# Crystals of the CdI2 type: minimum optical phonon frequency and lattice parameter a

The following values of minimum optical phonon frequency and lattice parameter a were calculated for 12 crystals of the CdI2 type with PBEsol, using GPAW 26.7.0.

| crystal | min. optical phonon at Γ (cm⁻¹) | a (Å) |
|---|---|---|
| LiSi2 | 200.0 | 3.80 |
| Ta2Nb | -67.6 | 2.91 |
| WMo2 | 177.4 | 4.44 |
| NaGe2 | 113.8 | 4.02 |
| Al2Ni | 171.3 | 2.78 |
| Al2Cu | 159.1 | 2.85 |
| CaGe2 | 154.3 | 4.01 |
| Al2Co | 174.1 | 2.76 |
| BaSi2 | 143.8 | 4.05 |
| SrGe2 | 119.4 | 4.11 |
| BaGe2 | 103.6 | 4.23 |
| NbRe2 | 29.4 | 2.78 |

The lattice parameter a ranges from 2.76 Å for Al2Co to 4.44 Å for WMo2. The lattice parameter a varies without clear dependence on the minimum optical phonon frequency in this table. Imaginary phonon frequencies appear in the table as negative values. Their presence means that the structure is not stable in this form.